The following table collects Poisson's ratio, volume per atom and transverse speed of sound for 15 crystals that contain nickel. These are calculated values, obtained with SevenNet-l3i5 using SevenNet.

| crystal | structure | Poisson's ratio | volume per atom (Å³) | transverse speed of sound (km/s) |
|---|---|---|---|---|
| CoNiRuSi6 | P3m1 | 0.4367 | 13.644 | 2.05 |
| NiPdSn2 | Pmc2_1 | 0.4099 | 18.461 | 1.37 |
| Ni4Pt2Si3 | Amm2 | 0.3959 | 12.889 | 1.94 |
| Al3NiPtRu | P4mm | 0.3959 | 13.507 | 2.11 |
| CoNi3Si3Ge | Pm | 0.3848 | 12.392 | 2.57 |
| CoNiSbAs | P3m1 | 0.3822 | 15.890 | 1.99 |
| Ni3IrSi4 | Pmc2_1 | 0.3692 | 12.897 | 2.53 |
| ZrHfCoNi3Si4 | P2 | 0.3674 | 13.673 | 2.73 |
| Ni3PtSi3Ge | Pm | 0.3611 | 13.277 | 2.41 |
| Al3FeCo2Ni2 | I4mm | 0.3533 | 11.897 | 2.95 |
| Co2Ni2Cu3Pd | Pmm2 | 0.3523 | 11.797 | 2.62 |
| NiF2 | P4_2/mnm | 0.3475 | 11.495 | 2.93 |
| CoNi6Pt | P4/mmm | 0.3430 | 11.497 | 2.73 |
| MnNi | CsCl type | 0.3306 | 12.415 | 2.90 |
| Al2Ni9Ge | P4/mmm | 0.3305 | 11.285 | 3.05 |

Crystals with a larger volume per atom tend to have a lower transverse speed of sound. An exception is ZrHfCoNi3Si4. Its volume per atom (13.673 Å³) is larger than that of Ni4Pt2Si3 (12.889 Å³), while its transverse speed of sound (2.73 km/s) is higher than that of Ni4Pt2Si3 (1.94 km/s).